For 12 crystals of space group Pnma that contain sulfur, we calculated the density, band gap and volume per atom with r2SCAN, using the unnamed plane-wave code. The results are collected in the table. The mean atomic mass follows from the formula of each crystal, so it is not a calculated result.

| crystal | density (g/cm³) | band gap (eV) | volume per atom (Å³) | mean atomic mass (u) |
|---|---|---|---|---|
| TlAgS | 7.838 | 0.643 | 24.31 | 114.77 |
| AgSbS | 5.334 | 0.346 | 27.16 | 87.23 |
| InS | 5.208 | 0.000 | 23.41 | 73.44 |
| SrSnS3 | 4.371 | 1.121 | 22.98 | 60.50 |
| CuAsS | 4.898 | 0.000 | 19.27 | 56.84 |
| YCuS2 | 4.440 | 1.283 | 20.25 | 54.14 |
| ZrS2 | 4.738 | 0.711 | 18.15 | 51.78 |
| CsCSN | 2.969 | 4.764 | 26.70 | 47.75 |
| Ca3GeS | 2.692 | 0.927 | 27.75 | 44.98 |
| HfSO5 | 4.351 | 4.821 | 15.84 | 41.51 |
| SnSO5 | 3.630 | 1.532 | 15.08 | 32.97 |
| TiSO5 | 2.762 | 2.595 | 13.74 | 22.85 |

On average, the band gap is 2.983 eV for the 3 crystals that contain oxygen. For the remaining crystals it is 1.088 eV. Crystals with a larger band gap tend to have a lower mean atomic mass. One exception is TlAgS, whose band gap of 0.643 eV is larger than the 0.000 eV of CuAsS, whilst its mean atomic mass, 114.77 u, is higher than 56.84 u.